## Computed maximum shift of a host atom and defect formation energy of point defects in crystals that contain titanium

The table lists the maximum shift of a host atom and defect formation energy of 11 point defects in crystals that contain titanium, calculated with PBEsol in the unnamed plane-wave code.

| crystal | crystal structure | defect | max. shift of a host atom (Å) | defect formation energy (eV) |
|---|---|---|---|---|
| Ti2AlCuO6 | R3 | Li interstitial, cell of 41 atoms | 0.4 | 0.06 |
| TiTaW | Imma | W-on-Ta antisite, cell of 36 atoms | 0.0 | 0.43 |
| Ti3Al2Mo | P-3m1 | Ti-on-Mo antisite, cell of 54 atoms | 0.0 | 0.76 |
| TiZnTe4 | P2/m | Zn vacancy, cell of 23 atoms | 0.2 | 0.85 |
| TiTa4Al18W | Cmmm | Al vacancy (next to 8 Al and 4 Ta), cell of 47 atoms | 0.1 | 2.44 |
| TiB2 | P6/mmm | O interstitial, cell of 25 atoms | 0.2 | 2.52 |
| SrCaTi2O6 | I-42m | Ti-on-Ca antisite, cell of 40 atoms | 0.5 | 2.98 |
| TiTaAl2 | P4/mmm | Al vacancy, cell of 31 atoms | 0.1 | 3.00 |
| Hf2Ti3N5 | I4/mmm | N vacancy (next to 5 Hf and 1 Ti), cell of 49 atoms | 0.1 | 3.27 |
| TiVO4 | Pc | V vacancy, cell of 35 atoms | 0.4 | 5.01 |
| Ba2ZrTiO6 | Fm-3m | Ba vacancy, cell of 39 atoms | 0.1 | 8.89 |

The table shows no clear relation between the maximum shift of a host atom and the defect formation energy. Defect energies refer to neutral defects, with atoms exchanged with the pure elements.